Calculated formation energy and net spin moment per atom of crystals that contain manganese

For 9 crystals that contain manganese, the formation energy and net spin moment per atom were calculated with PBEsol using VASP 6.6.1, and the results are given in the following table. The mean atomic mass was determined from the chemical formula and not from the calculations.

```
crystal,structure,mean atomic mass (u),formation energy (eV/atom),net moment per atom (μB)
KMnAs,P4/nmm,56.3,-0.3418,0.0
MnCr5,Cmmm,52.5,0.0078,0.0
Mg2MnNi4RhC2,I4/mmm,46.5,-0.1691,0.2
LuScMn4O8,C2/m,40.5,-2.2794,1.3
Sc3MnS4,Pm-3m,39.8,-1.6271,0.5
MnMoB4,Pmmm,32.4,-0.3099,0.0
VMnCuF6,P4_2nm,31.5,-2.1843,0.8
VMnO3,R32,30.8,-2.0198,1.2
MnMoB2O6,R-3,26.9,-2.0184,0.7
```

The table showed a tendency for the net spin moment per atom to be smaller in crystals where the formation energy was higher. One exception was Mg2MnNi4RhC2, whose formation energy of −0.1691 eV/atom was higher than the −0.3418 eV/atom of KMnAs, while its net spin moment per atom, 0.2 μB, was larger than that of KMnAs, 0.0 μB. A mean net spin moment per atom of 1.1 μB was found for the 3 crystals that contain oxygen, against 0.2 μB for the rest.